The table lists density of states near the Fermi level and surface energy for 11 films with (11-20) faces, calculated with PBEsol in ABINIT.

```
crystal	crystal structure	film	DOS within 0.2 eV of the Fermi level (states/eV per atom)	surface energy (J/m²)
WSiC2(11-20)	P6_3mc	6.2 Å	0.39	2.19
Ce2AsP(11-20)	R-3m	4.1 Å	3.49	1.34
Ag(11-20)	R-3m	8.6 Å	0.34	1.19
AlAg(11-20)	R-3m	4.4 Å	0.65	1.18
Al4Ag3(11-20)	R3m	4.4 Å	0.37	1.10
Ce2SO2(11-20)	P-3m1	3.9 Å	2.75	1.04
CaSi2(11-20)	R-3m	3.8 Å	0.47	0.95
PtTeSe(11-20)	P3m1	5.9 Å	0.34	0.86
BaSi2(11-20)	P-3m1	10.1 Å	0.33	0.56
InAg(11-20)	WC type	9.5 Å	0.34	0.55
K2Sn2TeC(11-20)	P3m1	5.7 Å	0.25	0.09
```

At 3.49 states/eV per atom, the density of states near the Fermi level of Ce2AsP(11-20) is the highest density of states near the Fermi level in the table. At 0.25 states/eV per atom, that of K2Sn2TeC(11-20) is the lowest density of states near the Fermi level. On the whole, the density of states near the Fermi level is higher where the surface energy is higher. Ag(11-20) is an exception: its surface energy is higher than that of CaSi2(11-20) (1.19 J/m² against 0.95 J/m²), yet its density of states near the Fermi level is lower (0.34 states/eV per atom against 0.47 states/eV per atom).